The formation energies given below for 9 crystals that contain scandium were obtained from rev-vdW-DF2 calculations performed with Quantum ESPRESSO 7.5. We note that the mean atomic mass follows from the composition and was not computed.

| crystal | structure | mean atomic mass (u) | formation energy (eV/atom) |
|---|---|---|---|
| Sc6Sn3Te11Se | Cm | 100.4 | -0.96 |
| Sc2GeTe4 | R3m | 96.1 | -0.88 |
| ScInAsI | P-6m2 | 90.4 | -0.67 |
| Sc2TeSe | P3m1 | 74.1 | -1.28 |
| ScGa2B3As6 | P3m1 | 55.5 | 0.06 |
| ScAuH2F2 | R3m | 47.0 | -1.52 |
| ScB2P3 | Cmcm | 26.6 | -0.25 |
| ScBN2 | Pmm2 | 20.9 | -0.85 |
| ScB2N3 | P6_3/mcm | 18.1 | -1.04 |

No clear relation between the mean atomic mass and the formation energy is apparent in this table. Taking the 4 entries that contain boron separately, we obtain a mean formation energy of -0.52 eV/atom, against -1.06 eV/atom for the rest of the table.